Below are formation energy and mean nearest-neighbour distance for 9 crystals of space group R-3m. All numbers come from our own PBEsol calculations in VASP 6.6.1.

| crystal | formation energy (eV/atom) | mean nearest-neighbour distance (Å) |
|---|---|---|
| P2TeSe | 0.2135 | 2.70 |
| Hg2TeSe | −0.0718 | 2.90 |
| Ca6MgTl | −0.1080 | 3.46 |
| CdNiTe2 | −0.1634 | 2.72 |
| Sc2GeTe4 | −0.2844 | 2.80 |
| Zr7C3N4 | −1.5499 | 2.29 |
| LiIn4F5 | −1.7512 | 2.48 |
| TiTaO4 | −2.7710 | 2.08 |
| Zr3NbO8 | −3.2444 | 2.17 |

The formation energy is highest for P2TeSe (0.2135 eV/atom) and lowest for Zr3NbO8 (−3.2444 eV/atom). The table shows the formation energy mostly following the mean nearest-neighbour distance: larger mean nearest-neighbour distance, higher formation energy. Compare Ca6MgTl with P2TeSe: the mean nearest-neighbour distance of Ca6MgTl is larger (3.46 Å against 2.70 Å), and still its formation energy is lower, at −0.1080 eV/atom against 0.2135 eV/atom. We split the table: 4 crystals contain tellurium and average −0.0765 eV/atom for the formation energy, the remaining ones −1.8849 eV/atom.